Volume per atom, band gap and formation energy for crystals that contain rubidium

9 crystals that contain rubidium, each with its volume per atom, band gap and formation energy. The numbers come from my RPBE calculations in SIESTA.

```
crystal,volume per atom (Å³),band gap (eV),formation energy (eV/atom)
RbKBa6 (P-6m2),62.044,0.00,0.2223
Rb5Ag3 (P3m1),57.046,0.00,0.0807
Rb5Au3 (P3m1),55.249,0.00,-0.1048
RbC8 (Fddd),14.088,0.00,-0.1341
RbPb2PBr2 (P-6m2),35.541,0.39,-0.8821
Rb4CuBiBr3 (P-6m2),51.417,0.00,-1.1417
Rb4CuSbBr3 (P-6m2),50.115,0.00,-1.2038
RbLaZr2O6 (P4/mmm),14.815,2.92,-3.1971
RbLaHf2O6 (P4/mmm),14.559,3.32,-3.2533
```

The band gap and the formation energy tend to move in opposite directions here. One exception: RbPb2PBr2 has a larger band gap than Rb4CuSbBr3, 0.39 eV against 0.00 eV, but its formation energy is higher, -0.8821 eV/atom against -1.2038 eV/atom. The formation energy ranges from -3.2533 eV/atom for RbLaHf2O6 to 0.2223 eV/atom for RbKBa6. Calculations of this kind do not show whether all of these crystals can be made. Some exist only on paper.